**Calculated densities of states near the Fermi level of crystals that contain potassium**

We calculate the densities of states near the Fermi level of 7 crystals that contain potassium with SCAN, using VASP, and collect the results in the table below. A separate r2SCAN relaxation fixed the crystal structures before this step. The mean atomic mass is not a result of the calculations. It follows directly from the formula.

| crystal | structure | DOS within 0.2 eV of the Fermi level (states/eV per atom) | mean atomic mass (u) |
|---|---|---|---|
| K2TaI6 | Fm-3m | 0.94 | 113.39 |
| K2TaBr6 | Fm-3m | 0.97 | 82.06 |
| K2TaBiO6 | P4/mmm | 0.21 | 56.41 |
| K2TaCl6 | Fm-3m | 0.99 | 52.43 |
| KLaRu2O6 | P4/mmm | 0.19 | 47.61 |
| K2ZrMoO6 | P4/mmm | 0.11 | 36.14 |
| K2TiMoO6 | P4/mmm | 0.09 | 31.80 |

The density of states near the Fermi level ranges from 0.09 states/eV per atom for K2TiMoO6 up to 0.99 states/eV per atom for K2TaCl6. You can see a tendency for the mean atomic mass to be higher where the density of states near the Fermi level is higher. K2TaCl6 and K2TaI6 go against the tendency. The density of states near the Fermi level of K2TaCl6 is higher (0.99 states/eV per atom, compared with 0.94 states/eV per atom), and still its mean atomic mass is lower: 52.43 u compared with 113.39 u. The results do not show whether all of these crystals can be made. Some are known only from calculations.